# The formation energy, density, minimum direct gap and effective hole mass of crystals that contain gallium

Here we collect the formation energy, density, minimum direct gap and effective hole mass of 12 crystals that contain gallium. Every value was calculated with r2SCAN+rVV10, using the unnamed code.

```
crystal     structure  formation energy (eV/atom)  density (g/cm³)  minimum direct gap (eV)  hole mass (mₑ)
AlGa5P6            R3                      −0.541             3.85                    1.876            0.31
Ga2NCl          P-6m2                      −0.412             3.94                    0.708            1.41
Ga3SeS2          C2/m                      −0.771             4.31                    1.781            0.40
Al2GaSbAs2       P3m1                      −0.397             4.43                    0.313            0.20
Ga2GeSb2S7       P3m1                      −0.452             4.46                    0.866            0.63
Sc6GaN7          C2/m                      −1.959             4.69                    1.201            0.42
GaAg2BS4          I-4                      −0.540             4.76                    2.286            0.83
AlGaSbAs          R3m                      −0.350             4.76                    0.879            0.15
YSc4GaN6         Cmmm                      −1.797             5.02                    0.742            0.36
GaIn3Se3S        P3m1                      −0.666             5.17                    0.903            0.26
LaYGa2O6        I-42m                      −3.006             6.85                    4.113            0.86
LaGa2BiO6       I-42m                      −2.352             8.40                    3.054            1.42
```

On the whole, crystals with a higher formation energy have a smaller minimum direct gap, though not every pair follows this. Not every crystal fits, though. GaAg2BS4 has a higher formation energy than YSc4GaN6 (−0.540 eV/atom against −1.797 eV/atom), yet a larger minimum direct gap (2.286 eV against 0.742 eV). No crystal here goes above the formation energy of AlGaSbAs, which is −0.350 eV/atom, or below that of LaYGa2O6, which is −3.006 eV/atom. Taking the 3 crystals that contain antimony on their own, their formation energy averages −0.400 eV/atom. For the remaining crystals the mean is −1.338 eV/atom.